# Volume per atom, band gap and density of crystals of space group P3m1

Using the unnamed code with r2SCAN+D3(BJ)-ATM, we obtained the volume per atom, band gap and density of 11 crystals of space group P3m1, listed below.

```
crystal,volume per atom (Å³),band gap (eV),density (g/cm³)
RuWN2,10.02,0.0,12.961
TaReTeS3,19.83,0.0,8.248
Ga3In5Te2Se2S4,27.64,0.4,4.973
Mo2Se3S,20.06,0.9,6.359
SnSeS,24.86,1.3,5.114
Al2InAsP2,22.74,1.7,3.720
Al3InN4,11.55,1.9,4.526
Zn4SeS3,20.11,2.2,4.507
MgZn2SeS2,21.39,2.4,3.858
ZrZnN2,12.19,2.5,6.285
MgZnSeS,22.52,2.6,3.700
```

The mean band gap comes to 2.4 eV across the 4 crystals that contain zinc, and to 0.9 eV across the others. Crystals with a larger band gap tend to have a lower density. An exception appears for ZrZnN2 and Al2InAsP2, where ZrZnN2 has the larger band gap (2.5 eV against 1.7 eV) but a higher density (6.285 g/cm³ against 3.720 g/cm³).